We start with a table of 13 vanadium-doped crystals that contain oxygen. Its columns show the gap between filled and empty levels and change in volume per atom, each calculated with VASP at the PBE level.

| crystal | crystal structure | defect | gap between filled and empty levels (eV) | change in volume (%) |
|---|---|---|---|---|
| SrTiO3 | cubic perovskite | V-doped, cell of 40 atoms | 0.000 | -0.69 |
| WO3 | Cmcm | V-doped, cell of 32 atoms | 0.000 | -0.94 |
| Ba2HfTiO6 | P4/mmm | V-doped, cell of 40 atoms | 0.000 | -0.45 |
| WMoO6 | P4mm | V-doped, −1.5% biaxial strain in the (001) plane, cell of 32 atoms | 0.000 | 0.84 |
| BaSrTi2O6 | Imm2 | V-doped, cell of 40 atoms | 0.000 | -0.74 |
| ZrO2 | P4_2/nmc | V-doped, cell of 24 atoms | 0.041 | -2.33 |
| BaTiO3 | R3m | V-doped, cell of 35 atoms | 0.089 | -0.91 |
| SnO2 | P4_2/mnm | V-doped, cell of 24 atoms | 0.112 | -2.49 |
| GeSn3O8 | Cmmm | V-doped, cell of 24 atoms | 0.139 | -2.60 |
| HfTiO4 | I-4m2 | V-doped, cell of 30 atoms | 0.154 | -0.48 |
| SiGeO4 | Pnc2 | V-doped, cell of 24 atoms | 0.241 | 0.72 |
| Li2HfWO6 | R3 | V-doped, cell of 40 atoms | 0.310 | -1.37 |
| Al2O3 | R-3c | V-doped, cell of 40 atoms | 0.380 | 1.24 |

The change in volume per atom ranges from -2.60 % for V-doped GeSn3O8 up to 1.24 % for V-doped Al2O3. For these crystals, the gap between filled and empty levels and the change in volume per atom do not appear to be related in any clear way.